**The change in volume per atom and distance to the site's neighbours of point defects in crystals that contain silicon**

Each of the 9 point defects in crystals that contain silicon below appears with its change in volume per atom and distance to the site's neighbours. The values come from calculations with PBE in VASP 6.6.1.

| crystal | crystal structure | defect | change in volume (%) | mean distance to neighbours (Å) |
|---|---|---|---|---|
| Si | diamond | 6.25% C | -6.958 | 2.077 |
| Mg4SiSnO8 | F-43m | 12.5% P | 12.047 | 2.140 |
| SiC | I-4m2 | Bi-doped, +0.5% biaxial strain in the (001) plane, cell of 32 atoms | 2.325 | 2.172 |
| CoNi2Si6 | Immm | 4.17% Ge | 0.962 | 2.389 |
| Si5Ge3 | Cmm2 | 10% Ga | 1.103 | 2.422 |
| Si5Ge6Sn | P-4m2 | 10% Al | 0.918 | 2.479 |
| SiGe2Sn | P3m1 | As-doped, cell of 32 atoms | 0.267 | 2.542 |
| CoNi4Si10 | Immm | 5% In | 2.461 | 2.658 |
| PtSi | Pnma | 12.5% Sb | 5.205 | 2.799 |

At the top of the range in change in volume per atom stands Mg4SiSnO8 with 12.5% P with 12.047 %. At the bottom stands Si with 6.25% C with -6.958 %. Across the table, the change in volume per atom and the distance to the site's neighbours appear unrelated.